We ran PBEsol calculations in Quantum ESPRESSO for 6 crystals that contain copper, and the table shows the resulting formation energy and mean nearest-neighbour distance.

| crystal | structure | formation energy (eV/atom) | mean nearest-neighbour distance (Å) |
|---|---|---|---|
| Al2Cu | Cmcm | -0.06 | 2.66 |
| Al3Cu2 | P-3m1 | -0.18 | 2.45 |
| Cu2SeO | R-3m | -0.23 | 2.24 |
| Al4CuPt2Ir | Cmmm | -0.75 | 2.59 |
| MgCuO2 | P-6m2 | -1.61 | 2.02 |
| SrCaCu2O4 | P4/mmm | -1.83 | 2.08 |

Of all entries, MgCuO2 has the smallest mean nearest-neighbour distance and Al2Cu the largest, at 2.02 Å and 2.66 Å respectively. As a rule of thumb for this set, the larger the mean nearest-neighbour distance, the higher the formation energy, with some exceptions. The trend does not hold for Al4CuPt2Ir and Al3Cu2. Al4CuPt2Ir has a larger mean nearest-neighbour distance than Al3Cu2 (2.59 Å and 2.45 Å). Its formation energy of -0.75 eV/atom is still lower than the -0.18 eV/atom of Al3Cu2.